### Crystals of three elements: elastic constant C12, elastic constant C11 and Debye temperature

Each row gives elastic constant C12, elastic constant C11 and Debye temperature for one of 15 crystals of three elements. The numbers were calculated with SevenNet-l3i5+D3(BJ), using SevenNet.

| crystal | C12 (GPa) | C11 (GPa) | elastic Debye temperature (K) |
|---|---|---|---|
| Zr3Hf2O10 (R-3m) | 164.11 | 364.3 | 525 |
| Al5GaN6 (P31m) | 142.44 | 363.9 | 822 |
| TiSiC2 (P6_3mc) | 114.95 | 271.3 | 575 |
| Ga3SbO6 (R3) | 143.38 | 269.9 | 460 |
| YNiSb (half-Heusler) | 71.97 | 184.1 | 279 |
| TiSiO4 (F-43m) | 96.33 | 126.9 | 435 |
| GaInS3 (R3c) | 84.68 | 116.8 | 207 |
| In2AsP (P-4m2) | 33.89 | 101.3 | 258 |
| AlNO4 (P3_221) | 49.55 | 101.1 | 551 |
| Ba2Hf7Se16 (R-3) | 45.41 | 98.8 | 209 |
| Sr4Sb2O (I4/mmm) | 30.09 | 76.3 | 218 |
| ZnCdSe2 (R3m) | 41.28 | 74.5 | 186 |
| Zn3Cd2Te5 (R3m) | 37.25 | 63.1 | 170 |
| Ga2InSb3 (P6_3mc) | 27.85 | 56.6 | 170 |
| Cs3CdCl5 (I4/mcm) | 7.35 | 18.8 | 138 |

Of all entries, Zr3Hf2O10 has the highest elastic constant C12, 164.11 GPa. Cs3CdCl5 has the lowest one, 7.35 GPa. The elastic constant C12 tends to follow the elastic constant C11. Higher values of one mostly come with higher values of the other. Compare In2AsP (elastic constant C11 101.3 GPa, elastic constant C12 33.89 GPa) with Ba2Hf7Se16 (elastic constant C11 98.8 GPa, elastic constant C12 45.41 GPa). Here the crystal with the higher elastic constant C11 has the lower elastic constant C12.